## Density, formation energy and volume per atom of crystals of space group I-4m2

This table contains calculated values of the density, formation energy and volume per atom for 10 crystals of space group I-4m2. The calculations were made with r2SCAN in the unnamed plane-wave code. The mean atomic mass column follows directly from the formula, not from the calculations.

| crystal | density (g/cm³) | formation energy (eV/atom) | volume per atom (Å³) | mean atomic mass (u) |
|---|---|---|---|---|
| LiLaNb2O7 | 4.977 | −3.0685 | 13.46 | 40.33 |
| ZrHfNb2N4 | 9.419 | −1.5132 | 11.27 | 63.94 |
| Zr2TiMoN4 | 7.237 | −1.4752 | 10.96 | 47.79 |
| Sc2GeTe2S2 | 4.530 | −1.1529 | 25.23 | 68.84 |
| HfTiSi2S8 | 3.703 | −1.0497 | 20.14 | 44.92 |
| TiSi4C5 | 3.361 | −0.2798 | 10.88 | 22.03 |
| GeBiSbSe4 | 6.310 | −0.1800 | 27.04 | 102.75 |
| Si4PbC5 | 5.405 | 0.1055 | 11.66 | 37.96 |
| GeAs2Te2S2 | 5.235 | 0.1271 | 24.55 | 77.40 |
| GeC | 5.688 | 0.8806 | 12.35 | 42.32 |

Crystals with a higher mean atomic mass tend to have a larger volume per atom as well. This does not hold for ZrHfNb2N4 and LiLaNb2O7. The mean atomic mass of ZrHfNb2N4 is higher, 63.94 u against 40.33 u, while its volume per atom is smaller, 11.27 Å³ against 13.46 Å³. A volume per atom of 27.04 Å³ is calculated for GeBiSbSe4, the largest value in the table. The smallest, 10.88 Å³, belongs to TiSi4C5. For the 3 crystals that contain sulfur, the volume per atom averages 23.31 Å³. The remaining crystals average 13.95 Å³.